### Crystals of space group P-6m2: minimum direct gaps

The table covers 8 crystals of space group P-6m2. Its columns give the minimum direct gaps, computed with SCAN in GPAW 26.7.0. The geometries come from an earlier relaxation with PBEsol. One column is different: the mean atomic mass is taken from the formula, not from the calculations.

```
crystal    minimum direct gap (eV)  mean atomic mass (u)
KSrSiO3F                      3.39                    32
KSrCO3F                       4.68                    29
Mg3ZnO4                       3.25                    25
KSrGeO3F                      3.19                    38
Sc5GaN6                       1.88                    32
AlGaIn2O6                     2.69                    42
Mg3ZnSe4                      1.21                    57
AlGaIn2S6                     0.79                    52
```

The largest minimum direct gap belongs to KSrCO3F, with 4.68 eV. The smallest minimum direct gap belongs to AlGaIn2S6, with 0.79 eV. Here minimum direct gap and mean atomic mass mostly move in opposite directions. A larger minimum direct gap usually comes with a lower mean atomic mass.

KSrGeO3F and Sc5GaN6 break the pattern. With 3.19 eV against 1.88 eV, KSrGeO3F has the larger minimum direct gap. Its mean atomic mass of 38 u is higher than the 32 u of Sc5GaN6. Going down a group gives a clean trend here: KSrCO3F 4.68 eV, KSrSiO3F 3.39 eV, KSrGeO3F 3.19 eV. The minimum direct gap decreases each time.